## Results for crystals of space group C222: band gaps

Below you find the band gaps for 12 crystals of space group C222. The numbers are calculated values. We used WC in GPAW. The structures used here come from an earlier relaxation with PBEsol. Unlike the other columns, the mean atomic mass depends only on the formula. As a rule, band gaps calculated with WC fall short of measured band gaps.

```
crystal        band gap (eV)  mean atomic mass (u)
W2MoSi6                0.000                    70
TiAl8Au3               0.000                    71
Ta2NbSi6               0.000                    69
TiAl8Pt3               0.000                    71
AuPtSn8                0.000                   134
Cs3Zr3Cu2AuN6          0.251                    72
ZrGe2SnO8              2.075                    40
ZrTi3O8                2.262                    30
HfTi3O8                2.287                    38
Si2SnO6                3.307                    30
Si4GeSnO12             3.630                    28
TiSi2O6                4.226                    22
```

Crystals with a larger band gap tend to have a lower mean atomic mass. Cs3Zr3Cu2AuN6 and W2MoSi6 break the pattern. Cs3Zr3Cu2AuN6 has the larger band gap, at 0.251 eV against 0.000 eV. Its mean atomic mass, 72 u, is higher than the 70 u of W2MoSi6. The mean band gap is 2.965 eV for the 6 crystals that contain oxygen. It is 0.042 eV for all the others.